**Films with (010) faces: surface energy and mean nearest-neighbour distance**

We consider 10 films with (010) faces. Their surface energy and mean nearest-neighbour distance, given in the table, are results of PBE calculations carried out in VASP 6.6.1.

| crystal | crystal structure | film | surface energy (J/m²) | mean nearest-neighbour distance (Å) |
|---|---|---|---|---|
| BaSeS(010) | Cc | 7.4 Å | 0.537 | 2.5815 |
| LaBO3(010) | P2_1/m | 7.7 Å | 0.979 | 1.5724 |
| Hf3CN2(010) | Immm | 9.1 Å | 1.544 | 2.1895 |
| TiIrSi2(010) | Pmc2_1 | 14.0 Å | 1.522 | 2.4120 |
| ZrSiGe(010) | Fdd2 | 4.6 Å | 1.429 | 2.5630 |
| TaMo(010) | Cmmm | 9.3 Å | 2.497 | 2.7420 |
| ScInN2(010) | C2/m | 6.5 Å | 1.852 | 2.1357 |
| ZrTiO4(010) | P2_12_12 | 10.3 Å | 0.973 | 1.9052 |
| Ca4TeCI2(010) | C2/m | 4.2 Å | 0.394 | 2.6177 |
| Sc2GaN3(010) | Immm | 6.8 Å | 0.955 | 2.1864 |

- Among these crystals, TaMo(010) has the highest surface energy and Ca4TeCI2(010) the lowest.
- In this table, the mean nearest-neighbour distance and the surface energy show no clear relation to each other.
- Although the mean nearest-neighbour distance of BaSeS(010), 2.5815 Å, is close to that of ZrSiGe(010), 2.5630 Å, their surface energies differ clearly: 0.537 J/m² against 1.429 J/m².